Crystals that contain niobium: mean nearest-neighbour distance, maximum zone-centre phonon frequency without LO shift and minimum optical phonon frequency

Below are mean nearest-neighbour distance, maximum zone-centre phonon frequency without LO shift and minimum optical phonon frequency for 12 crystals that contain niobium, as obtained from calculations with MACE-MPA-0 in MACE.

```
crystal     structure  mean nearest-neighbour distance (Å)  max. phonon at Γ, no LO shift (cm⁻¹)  min. optical phonon at Γ (cm⁻¹)
NbW2C3          P-3m1                                2.178                                 521.5                              -57
CsNb2BiO7      P4/mmm                                2.140                                 874.4                             -202
KBaZrNbO6       F-43m                                2.224                                 791.1                               61
Ca2NbAlO6      P4/mmm                                2.056                                 749.9                              -72
Na2TaNbO6          C2                                2.066                                 723.8                               30
ZrTaNbRu3        P4mm                                2.735                                 188.9                               56
Zr2HfNbO8       I-42m                                2.040                                 656.0                               92
HfNbPb2O6        I4mm                                2.119                                 693.6                               25
K3Ta2NbSe9     P4/mmm                                2.765                                 188.3                              -67
TaNbW2           P2/m                                2.801                                 224.0                              127
K2TaNbS6         Pmm2                                2.531                                 444.0                               22
NbW              Cmmm                                2.794                                 207.6                              157
```

Of all entries, CsNb2BiO7 shows the highest maximum zone-centre phonon frequency without LO shift (874.4 cm⁻¹) and K3Ta2NbSe9 the lowest (188.3 cm⁻¹). Crystals with a higher maximum zone-centre phonon frequency without LO shift tend to have a smaller mean nearest-neighbour distance.

Compared with Zr2HfNbO8, CsNb2BiO7 has a higher maximum zone-centre phonon frequency without LO shift (874.4 cm⁻¹ against 656.0 cm⁻¹) but a larger mean nearest-neighbour distance (2.140 Å against 2.040 Å), contrary to the tendency. The mean maximum zone-centre phonon frequency without LO shift is 748.1 cm⁻¹ among the 6 crystals that contain oxygen and 295.7 cm⁻¹ among the rest. Where the phonon table gives a negative frequency, the frequency is imaginary, and the structure in this form is not stable.